Using VASP at the RPBE level, I obtained the density of states near the Fermi level and density for 11 crystals of two elements, as tabulated below.

```
crystal           DOS within 0.2 eV of the Fermi level (states/eV per atom)  density (g/cm³)
SiC (NiAs type)                                                       0.114             3.88
LiAl (Fd-3m)                                                          0.176             1.71
Ta2C (CdI2 type)                                                      0.242            14.61
ZnAu (CsCl type)                                                      0.246            13.02
BaAl4 (I4/mmm)                                                        0.266             3.36
TiH2 (I4/mmm)                                                         0.440             3.76
CoSi (Pnma)                                                           0.478             6.10
SrB2 (P6/mmm)                                                         0.487             4.21
CrW7 (C2/m)                                                           0.521            17.75
W2N (CdI2 type)                                                       0.669            16.84
MgO2 (fluorite)                                                       1.177             2.96
```

The density ranges from 1.71 g/cm³ for LiAl to 17.75 g/cm³ for CrW7. Within this table, the density and the density of states near the Fermi level appear to be unrelated. I note that volumes from RPBE tend to be slightly larger than measured ones, so the densities are slightly underestimated.